For 8 crystals that contain phosphorus I computed the transverse speed of sound and longitudinal speed of sound with PET-OMAD-S in UPET, and the results are collected in the table below. The mean atomic mass is included for reference and follows from the formula, not from any calculation.

| crystal | transverse speed of sound (km/s) | longitudinal speed of sound (km/s) | mean atomic mass (u) |
|---|---|---|---|
| Sr3Zn6Sb3As2P (P31m) | 1.93 | 3.8 | 80.08 |
| Al2BP3 (P3m1) | 4.54 | 8.1 | 26.28 |
| AlGaBP3 (P3m1) | 4.10 | 7.3 | 33.41 |
| K2AuP (Cmcm) | 1.48 | 2.8 | 76.53 |
| Ca6AsP2I3 (C2/m) | 2.38 | 4.1 | 63.17 |
| MgHfP2 (R-3m) | 2.83 | 5.1 | 66.19 |
| In4BiP3 (I-42m) | 2.11 | 3.9 | 95.15 |
| Si5Ge7P16 (P1) | 2.89 | 5.1 | 40.87 |

On the whole, a higher transverse speed of sound goes along with a higher longitudinal speed of sound in this set. Al2BP3 has the highest longitudinal speed of sound in the table at 8.1 km/s, while K2AuP has the lowest at 2.8 km/s.